## Computed values for crystals of two elements: formation energy and mean nearest-neighbour distance

This table gives calculated values of the formation energy and mean nearest-neighbour distance for 8 crystals of two elements. The calculations were carried out with PBEsol in Quantum ESPRESSO. The mean atomic mass is derived from the composition given by the formula, not from any calculation.

| crystal | structure | formation energy (eV/atom) | mean nearest-neighbour distance (Å) | mean atomic mass (u) |
|---|---|---|---|---|
| Hg3Sb2 | Pn-3m | 0.2206 | 2.92 | 169.06 |
| BaPt | NiAs type | -0.6959 | 2.95 | 166.21 |
| NbW3 | P2/m | -0.0621 | 2.74 | 161.11 |
| Hf2Ni | I4/mcm | -0.3496 | 2.66 | 138.56 |
| WN | WC type | -0.2941 | 2.18 | 98.92 |
| Mo8N5 | P-4m2 | -0.4320 | 2.09 | 64.43 |
| TiZn | CsCl type | -0.2134 | 2.68 | 56.62 |
| FeO | NiAs type | -0.9055 | 2.13 | 35.92 |

Of all the entries, Mo8N5 shows the smallest mean nearest-neighbour distance and BaPt the largest, with values of 2.09 Å and 2.95 Å respectively. As a rule, though not without exceptions, the crystals whose mean atomic mass is higher are also those whose mean nearest-neighbour distance is larger. Not every pair follows this rule. With 98.92 u against 56.62 u, WN has a higher mean atomic mass than TiZn, but its mean nearest-neighbour distance is smaller: 2.18 Å compared with 2.68 Å.